For 11 films with (110) faces that contain silicon, the work function, density of states near the Fermi level and maximum atomic spin moment given below were calculated with PBE in the unnamed code.

```
crystal            crystal structure                     film  work function (eV)  DOS within 0.2 eV of the Fermi level (states/eV per atom)  max. spin moment of an atom (μB)
CoSi(110)                  CsCl type                    9.8 Å                4.83                                                      0.582                               0.6
FeCoNi2Si4(110)                    –   9 Å, Fe at the surface                4.82                                                      0.719                               1.4
NiMoSi(110)                        –  10 Å, Mo at the surface                4.76                                                      1.078                               0.7
Fe3Si(110)                     Fm-3m                    9.9 Å                4.72                                                      0.904                               2.6
CrCo2Si(110)                 Heusler                    6.0 Å                4.70                                                      1.068                               2.5
MnAlNiSi(110)                  F-43m                    8.0 Å                4.59                                                      0.394                               3.0
V2Ni5Mo3Si5(110)                   –   10 Å, V at the surface                4.59                                                      1.304                               1.6
Cr2Ni5Mo3Si5(110)                  –  10 Å, Cr at the surface                4.53                                                      1.022                               3.3
Nb2Ni5Mo3Si5(110)                  –  10 Å, Nb at the surface                4.40                                                      0.908                               0.7
Mn2CoSi(110)                   F-43m                    4.0 Å                4.25                                                      0.763                               3.6
GdScSi2(110)                    Amm2                    8.4 Å                3.59                                                      0.646                               7.0
```

- Crystals with a larger work function tend to have a smaller maximum atomic spin moment.
- Fe3Si(110) is an exception: its work function is larger than that of Nb2Ni5Mo3Si5(110) (4.72 eV against 4.40 eV), yet its maximum atomic spin moment is larger (2.6 μB against 0.7 μB).
- CoSi(110) has the largest work function in the table, at 4.83 eV, and GdScSi2(110) the smallest, at 3.59 eV.